Computed gap between filled and empty levels and defect formation energy of selected point defects in crystals that contain tellurium

Using GPAW at the PBE level, we calculated the gap between filled and empty levels and defect formation energy of 6 point defects in crystals that contain tellurium. The values are listed below.

| crystal | crystal structure | defect | gap between filled and empty levels (eV) | defect formation energy (eV) |
|---|---|---|---|---|
| FePTe3 | – | P-on-Te antisite, sheet, cell of 30 atoms | 0.000 | 0.04 |
| In2BiSbTe6 | – | In-on-Te antisite (next to 2 Bi and 1 In), sheet, cell of 20 atoms | 0.000 | 1.16 |
| GeSb2Te4 | – | Te vacancy (next to 3 Ge), sheet, cell of 27 atoms | 0.000 | 1.71 |
| KScTeS | R3m | K vacancy, cell of 27 atoms | 0.000 | 1.81 |
| AgBiTeSe | R3m | Te vacancy, cell of 27 atoms | 0.482 | 1.14 |
| BiSbTe3 | – | Bi-on-Sb antisite, sheet, cell of 20 atoms | 0.829 | -0.27 |

The highest defect formation energy here is that of the K vacancy in KScTeS, 1.81 eV, and the lowest is found for the Bi-on-Sb antisite in BiSbTe3, -0.27 eV. There is a general tendency for the defect formation energy to fall as the gap between filled and empty levels rises: a larger gap between filled and empty levels mostly goes with a lower defect formation energy. The Te vacancy in AgBiTeSe and the P-on-Te antisite in FePTe3 go against this tendency. The gap between filled and empty levels is larger for the Te vacancy in AgBiTeSe (0.482 eV) than for the P-on-Te antisite in FePTe3 (0.000 eV), whereas the defect formation energy of the Te vacancy in AgBiTeSe, 1.14 eV, is higher than that of the P-on-Te antisite in FePTe3, 0.04 eV. All defects are neutral, and their energies refer to atoms exchanged with the pure elements.